We calculated the density of states near the Fermi level and work function of 12 films with (111) faces with r2SCAN in the unnamed code. The table reports the results.

```
crystal      crystal structure                     film  DOS within 0.2 eV of the Fermi level (states/eV per atom)  work function (eV)
MnPt3(111)          Cu3Au type                   11.3 Å                                                        0.8               5.143
Co(111)                    fcc                   16.2 Å                                                        0.7               5.064
Ag3Au2(111)                  –  12 Å, Au at the surface                                                        0.3               4.976
NiSi2(111)            fluorite                   12.4 Å                                                        0.3               4.624
TiGa3(111)          Cu3Au type                    9.1 Å                                                        0.3               4.328
Sn(111)                    fcc                   11.2 Å                                                        0.5               4.243
W(111)                     bcc                    5.5 Å                                                        0.7               4.199
TiH2(111)             fluorite                   10.2 Å                                                        0.6               4.086
Al(111)                    fcc                   21.0 Å                                                        0.3               4.054
V(111)                     bcc                   12.0 Å                                                        1.6               3.842
Th3Na(111)          Cu3Au type                    8.6 Å                                                        1.8               3.501
AcH2(111)             fluorite                   13.5 Å                                                        0.3               2.228
```

The work function is largest for MnPt3(111) (5.143 eV). It is smallest for AcH2(111) (2.228 eV). The work function and the density of states near the Fermi level show no clear relation in this table.